**Results for crystals that contain indium: Debye temperature and Poisson's ratio**

Below are 15 crystals that contain indium. Their Debye temperature and Poisson's ratio come from PET-OMat-S calculations run in UPET 0.3.1.

```
crystal     structure  elastic Debye temperature (K)  Poisson's ratio
In4CoCu7        P-3m1                            188           0.4247
LiInPtPb        F-43m                            122           0.4199
InCu2Ag         P-3m1                            195           0.3934
LaAlInAu3        P2/m                            198           0.3467
InTlCu2Se4        I-4                            199           0.3302
MnIn2FeO6       P-6m2                            467           0.3296
GaIn3Bi4        P-43m                            137           0.3169
In3Ni2Pd         Cmmm                            285           0.3130
In6Sb5N         P-4m2                            190           0.3078
ThInTe         P4/nmm                            196           0.3018
AlIn2N3         I-4m2                            472           0.2866
In4Sb2AsP        Pmm2                            212           0.2856
AlIn2As3         P3m1                            268           0.2701
AlInAs2          P3m1                            287           0.2661
Al3InN4         P-43m                            695           0.2543
```

On the whole, the Debye temperature falls as the Poisson's ratio rises: where the Poisson's ratio is higher, the Debye temperature tends to be lower. This does not hold for InTlCu2Se4 against In6Sb5N. With 0.3302 its Poisson's ratio is higher than the 0.3078 of In6Sb5N, but its Debye temperature is higher: 199 K compared with 190 K.

These calculations say nothing about whether each crystal can be made, and some of them exist only on paper.